**A table of sheets that contain tellurium with their layer spacing, interlayer binding energy and mean nearest-neighbour distance**

Each row is one of 10 sheets that contain tellurium. The layer spacing, interlayer binding energy and mean nearest-neighbour distance come from calculations with PET-OMat-S+D3(BJ). The program was UPET.

```
crystal                            form  layer spacing (Å)  binding energy of the two layers (J/m²)  mean nearest-neighbour distance (Å)
MnBi2Te4           parallel, Te over Te              14.55                                    0.213                                 2.97
BiSbTeSe2          parallel, Se over Se              10.68                                    0.182                                 2.90
Bi2Te3             parallel, Te over Bi              10.48                                    0.356                                 3.09
Bi2TeSe2           parallel, Se over Te               9.79                                    0.340                                 2.94
InTe               parallel, Te over Te               9.54                                    0.173                                 2.82
ZnSnTe2         turned 180°, Te over Te               8.95                                    0.229                                 2.71
Al2TeSe            parallel, Se over Te               8.92                                    0.180                                 2.55
GaTe         parallel, Te over a hollow               8.21                                    0.297                                 2.56
GaInTeS    turned 180°, S over a hollow               8.08                                    0.303                                 2.60
WTeSe        parallel, Te over a hollow               6.65                                    0.568                                 2.61
```

Crystals with a larger mean nearest-neighbour distance tend to have a larger layer spacing as well. The rule is not strict. Compare WTeSe and Al2TeSe. WTeSe has the larger mean nearest-neighbour distance, 2.61 Å against 2.55 Å. But its layer spacing, 6.65 Å, is smaller than the 8.92 Å of Al2TeSe.